Table of density and volume per atom for crystals that contain thulium

For 16 crystals that contain thulium, the density and volume per atom were calculated with PBE using VASP, and the results are collected in the table below. The mean atomic mass in the table is not a calculated result but follows directly from the chemical formula.

| crystal | structure | density (g/cm³) | volume per atom (Å³) | mean atomic mass (u) |
|---|---|---|---|---|
| TmOsH | P-3m1 | 13.96 | 14.3 | 120.06 |
| TmO | CsCl type | 12.47 | 12.3 | 92.46 |
| TmAuB3 | R-3c | 9.28 | 14.3 | 79.67 |
| TmTaSe4 | P4/mmm | 7.76 | 23.8 | 110.96 |
| TmAuB3 | Cmcm | 7.60 | 17.4 | 79.67 |
| TmNbTe3 | cubic perovskite | 6.73 | 31.8 | 128.93 |
| Tm2I3 | Pm-3m | 5.74 | 41.6 | 143.71 |
| TmI4 | I4/mmm | 4.88 | 46.1 | 135.31 |
| TmI4 | F-43m | 4.76 | 47.1 | 135.31 |
| Li4TmGe | F-43m | 4.12 | 18.1 | 44.89 |
| Li4TmGe | P1 | 3.79 | 19.7 | 44.89 |
| Sr4TmSi | R-3m | 3.61 | 42.0 | 91.25 |
| TmI4 | C222 | 3.42 | 65.8 | 135.31 |
| Li3Tm | Cu3Au type | 3.33 | 23.6 | 47.44 |
| TmI4 | Fmmm | 2.92 | 77.1 | 135.31 |
| KTmI4 | I4/mmm | 2.73 | 72.5 | 119.27 |

The density and the volume per atom broadly move in opposite directions: crystals with a higher density mostly show a smaller volume per atom. The tendency does not hold for TmI4 (I4/mmm) and Li3Tm. The density is 4.88 g/cm³ for TmI4 (I4/mmm) and 3.33 g/cm³ for Li3Tm, while the volume per atom is 46.1 Å³ and 23.6 Å³ respectively, so the volume per atom of TmI4 (I4/mmm) is larger. Li3Tm packs its atoms more tightly, yet TmI4 (I4/mmm) is the denser crystal. This comes from the heavier atoms of TmI4 (I4/mmm), which average 135.31 u against 47.44 u.